Status of the band gaps calculations for crystals that contain lithium

In this round I calculated band gaps for 15 crystals that contain lithium using Quantum ESPRESSO with TPSS, and I list the values here. The starting point was a set of structures relaxed earlier with PBE. Unlike the other columns, the mean atomic mass needs no calculation beyond the formula.

```
crystal            structure  band gap (eV)  mean atomic mass (u)
Ba2LiOsO6              Fm-3m            0.0                  56.8
LiScCoH5              P4/nmm            0.2                  14.5
LiNbO3                  P4mm            2.1                  29.6
LiNbO3      cubic perovskite            1.8                  29.6
LiMg2Pt              Heusler            0.0                  62.7
LiNbO3                  R-3c            2.6                  29.6
LiTa2AgO6                 R3            2.5                  57.3
KLiTa2O6                 R3m            2.8                  50.4
Li2TaCo3O8              R-3m            1.1                  35.7
LiNbO3                   R3c            3.7                  29.6
NaLiTa2O6                 R3            3.5                  48.8
LiI                 wurtzite            4.7                  66.9
LiNbO3                   R3m            2.9                  29.6
CsLiTa2O6               Amm2            2.9                  59.8
LiMnO2                  Pmmn            1.5                  23.5
```

I looked for a trend between band gap and mean atomic mass but found none that is clear in these data.